The table below lists the volume per atom and minimum direct gap of 14 crystals that contain zirconium, all calculated with vdW-DF in SIESTA 5.4.2.

\begin{tabular}{lrrr}
\hline
crystal & structure & volume per atom (Å³) & minimum direct gap (eV) \\
\hline
Zr3HfS8 & P-4m2 & 21.790 & 0.93 \\
CaZrSeC & P3m1 & 27.332 & 1.08 \\
ZrCdSeC & P3m1 & 24.526 & 1.13 \\
MgZrSeC & P3m1 & 23.372 & 1.18 \\
Ba2ZrTiO6 & P4/mmm & 14.567 & 1.98 \\
ZrTiO4 & Cmmm & 12.167 & 2.09 \\
ZrHfTi2O8 & C222 & 13.401 & 2.11 \\
Zr2CN4 & P-3m1 & 13.105 & 2.31 \\
Sr2ZrTiO6 & Fm-3m & 13.693 & 2.36 \\
PbZrO3 & cubic perovskite & 15.125 & 2.57 \\
ZrO2 & P4\_2/nmc & 11.979 & 4.02 \\
ZrCO4 & I4\_1/amd & 9.929 & 4.05 \\
ZrHfO4 & Pc & 11.806 & 4.09 \\
ZrSiO4 & I4\_1/amd & 11.442 & 4.57 \\
\hline
\end{tabular}

Where the volume per atom is larger, the minimum direct gap tends to be smaller. With a volume per atom of 15.125 Å³, PbZrO3 outranks ZrTiO4 at 12.167 Å³. Its minimum direct gap, however, comes out larger: 2.57 eV for PbZrO3 against 2.09 eV for ZrTiO4. Another exception involves ZrCdSeC and Zr3HfS8. The volume per atom of ZrCdSeC is larger, at 24.526 Å³ compared with 21.790 Å³, but its minimum direct gap is larger: 1.13 eV versus 0.93 eV.

Calculations like these say nothing about whether each crystal can be made, and some of the crystals are purely theoretical.